**Calculated values of minimum optical phonon frequency and Poisson's ratio across crystals that contain tin**

Using r2SCAN as implemented in VASP, we computed the minimum optical phonon frequency and Poisson's ratio of 14 crystals that contain tin. The table below summarizes these values.

```
crystal                     min. optical phonon at Γ (cm⁻¹)  Poisson's ratio
SnO2 (fluorite)                                         320           0.3654
Mg2SnO4 (spinel)                                        156           0.3008
SnSiO4 (Cmmm)                                           149           0.2709
GeSnO4 (Cmmm)                                           133           0.2799
Si7Sn (I-42m)                                           117           0.2188
PdSnS (Pca2_1)                                           85           0.2909
SnC (P6_3mc)                                             78           0.2213
Sn5C3 (P-43m)                                            76           0.2971
Au2Sn (I4/mmm)                                           55           0.4060
CdSnAs2 (I-42d)                                          45           0.2997
CsSn2AsBr2 (P-6m2)                                       37           0.3221
KSnSb (P6_3mc)                                           32           0.2423
Cs2SnI6 (Fm-3m)                                          12           0.2729
CsSnCl3 (cubic perovskite)                              -71           0.3152
```

No clear connection between the minimum optical phonon frequency and the Poisson's ratio emerges from these values. The values of the minimum optical phonon frequency span from -71 cm⁻¹, found for CsSnCl3, to 320 cm⁻¹, found for SnO2.

A negative entry among the phonon frequencies listed here denotes an imaginary frequency, and its presence shows that the crystal is not stable in the given structure.